Table of maximum gap near the Fermi level and defect formation energy for aluminium vacancies

Calculations with PBE in GPAW gave the maximum gap near the Fermi level and defect formation energy listed here for 15 aluminium vacancies.

```
crystal,crystal structure,defect,max. gap near the Fermi level (eV),defect formation energy (eV)
AlBN2,Cm,"Al vacancy (5-fold site), −0.5% biaxial strain in the (001) plane, cell of 31 atoms",2.3,5.28
AlF3,R-3c,"Al vacancy, cell of 31 atoms",7.2,17.53
AlN,wurtzite,"Al vacancy, cell of 35 atoms",3.1,9.10
Zn2Al3InO8,Cm,"Al vacancy (site 1 of 3), cell of 27 atoms",1.9,10.98
AlSb,Cmc2_1,"Al vacancy, −1% biaxial strain in the (10-10) plane, cell of 31 atoms",0.7,2.22
GaAlAs2,Cm,"Al vacancy (site 3 of 3), cell of 23 atoms",0.4,3.63
Al2Ga3As5,R3m,"Al vacancy (site 2 of 2), cell of 39 atoms",0.4,3.53
Ca4Al6SO12,I-43m,"Al vacancy, cell of 45 atoms",3.4,12.48
Al4PN3,Pm,"Al vacancy (site 1 of 4), +1.5% biaxial strain in the (001) plane, cell of 31 atoms",1.3,2.89
Al3InO6,R3,"Al vacancy (site 2 of 3), cell of 39 atoms",3.1,11.68
Al2InN3,Cm,"Al vacancy (site 2 of 4), cell of 35 atoms",1.0,8.93
CrAl3O6,R3,"Al vacancy (site 1 of 3), cell of 39 atoms",1.3,6.91
CaAlF5,C2/c,"Al vacancy, cell of 27 atoms",5.8,16.43
ScAlN2,R-3m,"Al vacancy, cell of 27 atoms",1.2,7.56
Al5InN6,Cm,"Al vacancy (site 5 of 5), cell of 35 atoms",1.9,8.82
```

The maximum gap near the Fermi level and the defect formation energy tend to rise together: a larger maximum gap near the Fermi level usually goes with a higher defect formation energy. The Al vacancy in AlBN2 and the Al vacancy in Al2InN3 go against this tendency. The maximum gap near the Fermi level of the Al vacancy in AlBN2 is larger (2.3 eV against 1.0 eV), yet its defect formation energy is lower: 5.28 eV against 8.93 eV. Each defect is neutral, and its energy assumes that atoms are exchanged with the pure elements.